### Formation energy, mean nearest-neighbour distance and lattice parameter c across a set of crystals of space group I4_1/a

The table below lists the calculated formation energy, mean nearest-neighbour distance and lattice parameter c of 7 crystals of space group I4_1/a, obtained with LDA in Quantum ESPRESSO.

```
crystal   formation energy (eV/atom)  mean nearest-neighbour distance (Å)   c (Å)
AgTcO4                        -1.312                               1.8387  11.082
SrAu2O4                       -1.414                               2.0706  10.095
SrAu2S4                       -0.788                               2.4253  11.908
CaAu2Se4                      -0.613                               2.5255  12.378
Au2PbSe4                      -0.168                               2.5434  12.704
SrAu2Se4                      -0.618                               2.5454  12.501
BaAu2Se4                      -0.601                               2.5608  12.529
```

Looking down the table, the crystals with a higher formation energy mostly show a larger lattice parameter c as well. CaAu2Se4 does not fit this tendency: its formation energy is higher than that of SrAu2Se4 (-0.613 eV/atom against -0.618 eV/atom), yet its lattice parameter c is smaller (12.378 Å against 12.501 Å). The formation energy spans from -1.414 eV/atom for SrAu2O4 up to -0.168 eV/atom for Au2PbSe4. Splitting the table helps here: the 4 crystals that contain selenium average -0.500 eV/atom in formation energy, the remaining ones -1.171 eV/atom.